## Minimum direct gap and mean nearest-neighbour distance computed for films with (110) faces

Listed below are 9 films with (110) faces with their minimum direct gap and mean nearest-neighbour distance, as calculated with PBEsol in Quantum ESPRESSO.

| crystal | crystal structure | film | minimum direct gap (eV) | mean nearest-neighbour distance (Å) |
|---|---|---|---|---|
| TiO2(110) | I4_1/amd | 8.0 Å | 2.58 | 1.825 |
| ZnTe(110) | zinc blende | 12.8 Å | 1.66 | 2.599 |
| LiAlF4(110) | – | 9 Å, F at the surface | 6.67 | 1.717 |
| Ga5In2N7(110) | – | 11 Å, In at the surface | 0.22 | 1.957 |
| ZrTiO4(110) | C2/m | 7.3 Å | 3.43 | 1.888 |
| ZrHfO4(110) | I4_1/a | 5.4 Å | 2.90 | 2.056 |
| HgSe(110) | zinc blende | 8.8 Å | 0.51 | 2.588 |
| SiO2(110) | C222_1 | 4.4 Å | 5.51 | 1.628 |
| Zn2CdO3(110) | I4/mmm | 6.7 Å | 0.95 | 2.112 |

LiAlF4(110) showed the largest minimum direct gap in the table (6.67 eV), while the smallest minimum direct gap, 0.22 eV, was found for Ga5In2N7(110). Crystals with a larger mean nearest-neighbour distance tended to have a smaller minimum direct gap. Compared with Ga5In2N7(110), ZnTe(110) had a larger mean nearest-neighbour distance, 2.599 Å against 1.957 Å, but a larger minimum direct gap, 1.66 eV against 0.22 eV, contrary to the tendency.